For 8 crystals that contain cadmium, the table reports the net spin moment per atom and band gap. All entries come from r2SCAN calculations that we run in VASP. Before computing these values, we optimize the structures with PBE.

| crystal | net moment per atom (μB) | band gap (eV) |
|---|---|---|
| MnCdO2 (Pmmm) | 0.0 | 0.424 |
| CdIrO3 (Cmcm) | 0.2 | 0.000 |
| SrDyCdSbO6 (F-43m) | 0.5 | 0.000 |
| MnCd3O4 (Pm-3m) | 0.6 | 0.000 |
| Cd3CoSe2S2 (Amm2) | 0.4 | 1.152 |
| Mn2CdTe3 (P-3m1) | 0.0 | 0.000 |
| Cd3CoS4 (Amm2) | 0.4 | 1.222 |
| CdNiO2 (R-3m) | 0.0 | 0.512 |

The entries do not reveal a consistent dependence of the band gap on the net spin moment per atom. For the 5 entries that contain oxygen, the average band gap comes to 0.187 eV, while the remaining entries average 0.791 eV.